## The maximum shift of a host atom and defect formation energy of point defects in crystals that contain molybdenum

For 17 point defects in crystals that contain molybdenum, the maximum shift of a host atom and defect formation energy were calculated with PBE+D3(BJ) using GPAW, and the results are gathered in the following table.

| crystal | crystal structure | defect | max. shift of a host atom (Å) | defect formation energy (eV) |
|---|---|---|---|---|
| W2Mo2Se3S5 | P3m1 | Mo vacancy (site 1 of 2), cell of 35 atoms | 0.133 | 6.775 |
| WMo3Se5S3 | P3m1 | Se-on-Mo antisite (site 1 of 3), cell of 36 atoms | 0.202 | 5.353 |
| W3MoSe6S2 | Pm | W vacancy (site 1 of 3), cell of 23 atoms | 0.461 | 5.004 |
| WMoO4 | P-6m2 | O vacancy (next to 3 W), cell of 23 atoms | 0.020 | 4.681 |
| WMoTeS3 | P3m1 | S vacancy (site 1 of 3), cell of 23 atoms | 0.042 | 3.602 |
| Mo2SeS3 | P3m1 | S vacancy (site 1 of 3), cell of 23 atoms | 0.037 | 3.445 |
| MoSeS | P3m1 | S vacancy (site 4 of 4), cell of 35 atoms | 0.089 | 3.425 |
| NbW2MoS8 | P3m1 | S vacancy (site 8 of 8), cell of 35 atoms | 0.093 | 3.390 |
| NbWMo2S8 | P3m1 | S vacancy (site 6 of 8), cell of 35 atoms | 0.083 | 3.365 |
| Mo2Se3S | P3m1 | Se vacancy (site 3 of 3), cell of 23 atoms | 0.044 | 3.075 |
| Mo4Se7S | Pm | Mo interstitial, cell of 25 atoms | 0.994 | 2.509 |
| WMo3Te2Se6 | P3m1 | Te vacancy (site 2 of 2), cell of 35 atoms | 0.058 | 2.298 |
| TaReMo2S8 | Pmm2 | Mo interstitial, cell of 25 atoms | 0.975 | 2.154 |
| WMoTe2Se2 | P3m1 | Cu interstitial, cell of 25 atoms | 0.252 | 1.674 |
| Mo2TeSe3 | Pmn2_1 | Te-on-Se antisite (site 2 of 3), cell of 24 atoms | 0.074 | 0.663 |
| WMoSe3S | P3m1 | W-on-Mo antisite, cell of 24 atoms | 0.006 | 0.247 |
| WMoTe2S2 | P-6m2 | H interstitial, −0.75% biaxial strain in the (0001) plane, cell of 25 atoms | 0.036 | 0.188 |

Within this set, the Mo interstitial in Mo4Se7S has the largest maximum shift of a host atom, at 0.994 Å, whereas the W-on-Mo antisite in WMoSe3S has the smallest maximum shift of a host atom, at 0.006 Å. The maximum shift of a host atom offers little guidance as to the defect formation energy here, since the two show no clear connection across the table. The defect energies are those of neutral defects, with atoms exchanged with the pure elements.